Table of minimum optical phonon frequency, Debye temperature and Young's modulus for crystals of space group Imm2

We calculated the minimum optical phonon frequency, Debye temperature and Young's modulus of 10 crystals of space group Imm2 with PBE. The calculations were run in VASP 6.6.1, and the results are collected in the table below.

| crystal | min. optical phonon at Γ (cm⁻¹) | elastic Debye temperature (K) | Young's modulus (GPa) |
|---|---|---|---|
| Zn4HgTeSe4 | 26.22 | 222 | 58.83 |
| Al2GaIn2Sb5 | 39.39 | 232 | 61.67 |
| Zn5TeSe3S | 43.89 | 265 | 68.59 |
| MgZn2TeS2 | 57.91 | 274 | 59.13 |
| Al2CuAg | 88.87 | 323 | 94.33 |
| Al3SbAs2 | 74.83 | 342 | 88.86 |
| Ta2AsP | 126.24 | 392 | 268.25 |
| Al3AsP2 | 110.97 | 475 | 112.28 |
| TiMoP2 | 197.83 | 573 | 262.23 |
| TaNbN2 | 189.02 | 681 | 581.90 |

The Young's modulus and the minimum optical phonon frequency tend to go together here. Where the Young's modulus is higher, the minimum optical phonon frequency is mostly higher as well. One exception is Al2GaIn2Sb5. Its Young's modulus is higher than that of MgZn2TeS2 (61.67 GPa against 59.13 GPa), yet its minimum optical phonon frequency is lower (39.39 cm⁻¹ against 57.91 cm⁻¹). For the 3 crystals that contain tellurium, the mean Young's modulus comes to 62.18 GPa. The remaining crystals give a mean of 209.93 GPa. Among these crystals the Young's modulus is highest for TaNbN2 and lowest for Zn4HgTeSe4, with values of 581.90 GPa and 58.83 GPa.